### A computational survey of minimum direct gap and electron affinity in sheets that contain tellurium

The table below summarises the minimum direct gap and electron affinity of 9 sheets that contain tellurium. All values were obtained from PBE calculations performed in GPAW. Prior to these calculations, all structures were relaxed using rev-vdW-DF2.

| crystal | form | minimum direct gap (eV) | electron affinity (eV) |
|---|---|---|---|
| GeSnSb4Te8 | 2 layers | 0.40 | 3.98 |
| CdPTe3 | 2 layers | 0.63 | 4.35 |
| WTe2 | 4 layers | 1.01 | 3.51 |
| WMoTe4 | single layer | 1.11 | 3.66 |
| Sb4Te3Se3 | single layer | 0.99 | 4.29 |
| MoTe2 | 4 layers | 1.01 | 3.93 |
| GeBi2Te4 | parallel, Te over Bi | 0.80 | 3.91 |
| PbSb2Te4 | parallel, Te over a deeper Te | 0.40 | 4.35 |
| SnSb2Te4 | parallel, Te over Sb | 0.43 | 4.26 |

The 4 crystals that contain antimony have a mean electron affinity of 4.22 eV, compared with 3.87 eV for the remainder. A larger minimum direct gap is, for the most part, accompanied by a smaller electron affinity. Comparing CdPTe3 with GeSnSb4Te8 illustrates a departure from the trend. With a minimum direct gap of 0.63 eV against 0.40 eV, CdPTe3 might be expected to follow the pattern, yet its electron affinity of 4.35 eV is larger than the 3.98 eV found for GeSnSb4Te8.